VASP 6.6.1 calculations with optB86b-vdW provided the mean nearest-neighbour distance and density of the 13 crystals of space group P4/nmm in the table.

```
crystal,mean nearest-neighbour distance (Å),density (g/cm³)
ThPt2Si2,2.61,12.552
NiRu2,2.57,11.388
ThAl2Au2,2.69,11.248
Co2Ni,2.46,9.239
PbO,2.34,9.189
Mn2Ni,2.44,8.838
WO3,1.84,6.810
TiNi,2.49,6.613
SnO,2.24,6.331
GeO,2.09,5.174
NaZnSb,2.92,4.785
TiAl,2.82,3.802
NaMgAs,2.78,2.959
```

The largest and smallest values of the mean nearest-neighbour distance are those of NaZnSb (2.92 Å) and WO3 (1.84 Å). The mean nearest-neighbour distance does not vary in any consistent way with the density among these crystals. Moving one element down its group gives the series GeO 2.09 Å, SnO 2.24 Å, PbO 2.34 Å, along which the mean nearest-neighbour distance rises throughout.